## Reading a table of films with (0001) faces: ionisation energy, minimum direct gap and electron affinity

We begin with a table of 7 films with (0001) faces, giving the ionisation energy, minimum direct gap and electron affinity of each as calculated with HSE06 in the program VASP. Before these calculations were made, each structure was relaxed using PBE.

<table>
<tr><th>crystal</th><th>crystal structure</th><th>film</th><th>ionisation energy (eV)</th><th>minimum direct gap (eV)</th><th>electron affinity (eV)</th></tr>
<tr><td>SiO2(0001)</td><td>P3_221</td><td>9.2 Å</td><td>9.6</td><td>5.3</td><td>4.386</td></tr>
<tr><td>Al2O3(0001)</td><td>R-3c</td><td>4.4 Å</td><td>6.7</td><td>4.8</td><td>1.907</td></tr>
<tr><td>Y2O3(0001)</td><td>R-3c</td><td>10.1 Å</td><td>4.5</td><td>3.5</td><td>1.129</td></tr>
<tr><td>GeO2(0001)</td><td>P3_221</td><td>5.8 Å</td><td>9.4</td><td>3.5</td><td>5.899</td></tr>
<tr><td>Rh2O3(0001)</td><td>R-3c</td><td>9.4 Å</td><td>6.1</td><td>1.9</td><td>4.191</td></tr>
<tr><td>Li3Bi(0001)</td><td>P6_3/mmc</td><td>8.5 Å</td><td>3.4</td><td>1.4</td><td>1.945</td></tr>
<tr><td>K3P(0001)</td><td>P6_3/mmc</td><td>15.2 Å</td><td>2.4</td><td>0.8</td><td>1.663</td></tr>
</table>

Crystals with a larger minimum direct gap tend, on the whole, to have a higher ionisation energy as well. This does not hold for every pair. Although the minimum direct gap of Al2O3(0001) (4.8 eV) is larger than that of GeO2(0001) (3.5 eV), the ionisation energy of Al2O3(0001) is lower: 6.7 eV against 9.4 eV. No crystal in the table exceeds the minimum direct gap of SiO2(0001), which is 5.3 eV, and none falls below that of K3P(0001), which is 0.8 eV.